Mean nearest-neighbour distance, density of states near the Fermi level and band gap for a set of films with (010) faces that contain oxygen

I ran PBEsol calculations in GPAW 26.7.0 for 12 films with (010) faces that contain oxygen, and the table below gives the mean nearest-neighbour distance, density of states near the Fermi level and band gap that came out of them.

| crystal | crystal structure | film | mean nearest-neighbour distance (Å) | DOS within 0.2 eV of the Fermi level (states/eV per atom) | band gap (eV) |
|---|---|---|---|---|---|
| NaO2(010) | – | 8 Å, O at the surface | 1.6578 | 1.156 | 0.00 |
| Ge3Sn3S4O8(010) | – | 7 Å, S at the surface | 1.9849 | 0.067 | 0.00 |
| CrPbO4(010) | Cmmm | 13.4 Å | 1.9500 | 0.417 | 0.00 |
| Na3C2O4(010) | – | 8 Å, C at the surface | 1.5786 | 0.357 | 0.00 |
| Na3N2O4(010) | – | 8 Å, N at the surface | 1.6065 | 1.031 | 0.00 |
| TiNbO4(010) | Cmmm | 6.8 Å | 1.9073 | 0.664 | 0.00 |
| WMoO4(010) | Cmmm | 3.5 Å | 1.9491 | 0.670 | 0.00 |
| NbWO4(010) | Cmmm | 10.6 Å | 1.9536 | 0.451 | 0.00 |
| TaNb3O8(010) | Cmmm | 3.5 Å | 1.9581 | 0.613 | 0.00 |
| Ta2S2O3(010) | – | 13 Å, S at the surface | 2.0264 | 0.281 | 0.00 |
| MgCu2O3(010) | Pmmn | 18.7 Å | 1.9519 | 0.473 | 0.00 |
| Hf3Sn3Se2O10(010) | – | 10 Å, Se at the surface | 2.1062 | 0.076 | 0.00 |

The mean nearest-neighbour distance tends to move opposite to the density of states near the Fermi level, in the sense that crystals whose density of states near the Fermi level is higher mostly have a smaller mean nearest-neighbour distance. An example that does not follow the pattern is WMoO4(010), whose density of states near the Fermi level of 0.670 states/eV per atom exceeds the 0.357 states/eV per atom of Na3C2O4(010), while the mean nearest-neighbour distance of WMoO4(010) (1.9491 Å) is larger than that of Na3C2O4(010) (1.5786 Å). TaNb3O8(010) and CrPbO4(010) go against it too, since TaNb3O8(010) has the higher density of states near the Fermi level (0.613 states/eV per atom against 0.417 states/eV per atom) and yet its mean nearest-neighbour distance is larger than that of CrPbO4(010) (1.9581 Å against 1.9500 Å).